I ran PBEsol calculations in VASP for 13 crystals that contain oxygen and collected their effective electron mass and band gap in the table below.

\begin{tabular}{lrr}
\hline
crystal & electron mass (mₑ) & band gap (eV) \\
\hline
Li6AsPO8 (Pm) & 0.75 & 4.6 \\
K2SiO3 (Cmcm) & 0.43 & 4.3 \\
Mg4ZrSnO8 (P2/m) & 0.41 & 3.5 \\
Ba5Ta2Nb2O15 (P-3m1) & 0.80 & 3.1 \\
TiGe4SnO12 (C2) & 0.49 & 3.1 \\
ScInO3 (R3c) & 0.39 & 2.8 \\
Zr3PbO4F6 (Fm-3m) & 1.06 & 2.8 \\
HfIn2GeO7 (Cm) & 0.37 & 2.5 \\
ZrAl2PbO6 (I-42m) & 0.93 & 1.9 \\
ZnAlGaO4 (R3m) & 0.27 & 1.9 \\
In2Ag3BiO6 (C2/m) & 0.96 & 1.8 \\
WMoTeO9 (P3m1) & 0.58 & 1.3 \\
GaPb2SbO6 (P4/mmm) & 0.22 & 0.7 \\
\hline
\end{tabular}

Li6AsPO8 has the largest band gap in the table, 4.6 eV, and GaPb2SbO6 has the smallest band gap, 0.7 eV. Set side by side, the effective electron masses and band gaps of these crystals show no clear pattern. Averaged over the 3 crystals that contain lead, the band gap is 1.8 eV. For the rest it is 2.9 eV.